For a first look at crystals of space group P1, the table shows the net spin moment per atom, lattice parameter b, band gap and lattice parameter a of 6 of them, as calculated with r2SCAN in the unnamed plane-wave code.

| crystal | net moment per atom (μB) | b (Å) | band gap (eV) | a (Å) |
|---|---|---|---|---|
| Co6PtRh4Ir | 1.41 | 5.366 | 0.0 | 4.9252 |
| Al3Co8Si5 | 0.30 | 6.292 | 0.0 | 6.2425 |
| ZrTiV2O8 | 0.17 | 4.951 | 0.2 | 4.6455 |
| Ti5V3O16 | 0.12 | 5.402 | 0.4 | 5.1228 |
| TiVP4O14 | 0.05 | 6.956 | 0.7 | 4.8282 |
| Li2CuWMoO8 | 0.08 | 5.466 | 1.0 | 4.9888 |

- Crystals with a larger band gap mostly have a smaller net spin moment per atom.
- The trend is not followed by Li2CuWMoO8 and TiVP4O14. The band gap of Li2CuWMoO8 is larger (1.0 eV, against 0.7 eV for TiVP4O14), while the net spin moment per atom of Li2CuWMoO8, at 0.08 μB, is larger than the 0.05 μB of TiVP4O14.
- The largest net spin moment per atom belongs to Co6PtRh4Ir (1.41 μB), and the smallest to TiVP4O14 (0.05 μB).
- Averaged over the 3 crystals that contain vanadium, the net spin moment per atom is 0.11 μB. Over all the others, it is 0.60 μB.